# Calculated density of states near the Fermi level, mean nearest-neighbour distance and work function for films with (11-20) faces

What follows is a table of density of states near the Fermi level, mean nearest-neighbour distance and work function for 13 films with (11-20) faces, computed with PBE in VASP 6.6.1.

| crystal | crystal structure | film | DOS within 0.2 eV of the Fermi level (states/eV per atom) | mean nearest-neighbour distance (Å) | work function (eV) |
|---|---|---|---|---|---|
| CaMg(11-20) | R-3m | 3.7 Å | 1.2 | 3.3693 | 2.90 |
| FeNiPt(11-20) | P3m1 | 6.7 Å | 1.0 | 2.4636 | 4.63 |
| PdBi(11-20) | NiAs type | 13.0 Å | 0.6 | 2.8179 | 4.27 |
| AlAg(11-20) | WC type | 5.9 Å | 0.3 | 2.6738 | 4.06 |
| TaWCO(11-20) | P3m1 | 9.1 Å | 0.4 | 1.9844 | 4.90 |
| NiPdGe(11-20) | P3m1 | 8.1 Å | 0.7 | 2.4206 | 4.78 |
| HfMoN2(11-20) | P-6m2 | 7.5 Å | 0.7 | 2.1067 | 3.91 |
| CoIr(11-20) | R-3m | 5.3 Å | 1.6 | 2.4825 | 4.84 |
| TaNb3N4(11-20) | P-6m2 | 6.0 Å | 0.6 | 2.0688 | 3.86 |
| MgRuN2(11-20) | R3m | 6.5 Å | 0.5 | 1.8999 | 3.87 |
| InPb(11-20) | R-3m | 10.5 Å | 0.5 | 3.3256 | 3.80 |
| PtSb(11-20) | NiAs type | 4.2 Å | 0.4 | 2.6613 | 4.05 |
| NbVN2(11-20) | P-6m2 | 7.2 Å | 0.7 | 2.0318 | 4.04 |

The work function ranges from 2.90 eV for CaMg(11-20) up to 4.90 eV for TaWCO(11-20). In this table the mean nearest-neighbour distance and the work function show no clear relation to each other. The mean nearest-neighbour distance is almost identical for CaMg(11-20) and InPb(11-20), at 3.3693 Å and 3.3256 Å. Their work function is not: 2.90 eV for CaMg(11-20) and 3.80 eV for InPb(11-20).